Listed below are the mean nearest-neighbour distance and band gap of 12 crystals that contain zinc, as calculated with LDA using VASP.

| crystal | structure | mean nearest-neighbour distance (Å) | band gap (eV) |
|---|---|---|---|
| Cs2ZnS2 | Ibam | 2.7679 | 2.69 |
| SrZn2Ag2 | I4/mmm | 2.6893 | 0.00 |
| ZnHgS2 | R-3m | 2.5550 | 0.00 |
| ZnNi2Ge | Heusler | 2.4582 | 0.00 |
| MgZnSe2 | P3m1 | 2.4488 | 1.58 |
| Zn6Te3Se2S | P31m | 2.4149 | 0.38 |
| Zn4TeSe2S | Amm2 | 2.3807 | 0.56 |
| ZnS | R3m | 2.2963 | 2.18 |
| SrCaZnWO6 | Pc | 2.0214 | 2.98 |
| Mn6ZnAuN2 | P4/mmm | 2.0177 | 0.00 |
| ZnO | P6_3/mmc | 1.9523 | 1.03 |
| ZnCuO2 | P3m1 | 1.9184 | 0.00 |

A systematic dependence of the mean nearest-neighbour distance on the band gap cannot be identified from these data.